13 films with (001) faces that contain oxygen are listed below with their minimum direct gap and surface energy. All values were calculated with PBE in GPAW.

```
crystal       crystal structure    film  minimum direct gap (eV)  surface energy (J/m²)
BaWO4(001)               I4_1/a   9.7 Å                    4.478                   0.34
ZrSiO4(001)              I4_1/a   8.0 Å                    4.087                   0.84
TaAlO4(001)                C2/m  12.4 Å                    3.969                   0.71
ZnWO4(001)                 P2/c   5.0 Å                    3.835                   0.44
MgO(001)              rock salt  12.7 Å                    3.614                   0.89
ZrHfO4(001)              P2_1/c  10.8 Å                    3.534                   1.31
HfO2(001)                rutile  11.3 Å                    3.516                   1.92
MgZnO2(001)            I4_1/amd   6.5 Å                    2.580                   0.72
ZrSO(001)                 P2_13  11.5 Å                    1.967                   1.31
Al4GeO8(001)               C2/m  22.8 Å                    1.966                   1.42
Ag2SO4(001)                Fddd   6.1 Å                    1.709                   0.26
MgTa2O6(001)           P4_2/mnm   4.6 Å                    1.669                   2.52
NaBiO2(001)                C2/c   7.2 Å                    1.332                   0.35
```

Across these crystals, the surface energy does not follow the minimum direct gap in any clear way. For BaWO4(001) the minimum direct gap is 4.478 eV, the largest minimum direct gap listed. For NaBiO2(001) it is 1.332 eV, the smallest minimum direct gap listed.